# Mean nearest-neighbour distance and surface energy of films that contain nitrogen

Below are 10 films that contain nitrogen. For each one the table gives the mean nearest-neighbour distance and surface energy, as calculated with SevenNet-0 in SevenNet 0.13.0.

\begin{tabular}{lrrrr}
\hline
crystal & crystal structure & film & mean nearest-neighbour distance (Å) & surface energy (J/m²) \\
\hline
ZrHf2CN2(010) & Imm2 & 6.8 Å & 2.26 & 1.42 \\
ZrHfCN(010) & P2\_1/m & 4.9 Å & 2.23 & 2.81 \\
InN(10-10) & wurtzite & 9.2 Å & 2.12 & 1.11 \\
GaInAsN(11-20) & P3m1 & 3.6 Å & 2.11 & -0.06 \\
Al5AsP2N2(11-20) & R3m & 5.4 Å & 2.11 & 0.54 \\
Zr3Ti2N5(100) & C2/m & 7.1 Å & 2.10 & 1.70 \\
Ti2NbN3(100) & C2/m & 12.9 Å & 2.08 & 0.90 \\
Zr2Ti2CrN5(010) & Immm & 8.7 Å & 2.07 & 1.14 \\
ZrTi2N3(10-10) & P-3m1 & 10.7 Å & 2.06 & 2.14 \\
Ta2NbN3(10-10) & P-62m & 4.5 Å & 2.03 & 1.91 \\
\hline
\end{tabular}

The largest mean nearest-neighbour distance in the table belongs to ZrHf2CN2(010) (2.26 Å). The smallest mean nearest-neighbour distance belongs to Ta2NbN3(10-10) (2.03 Å). Knowing the mean nearest-neighbour distance of a crystal in this set tells you little about its surface energy.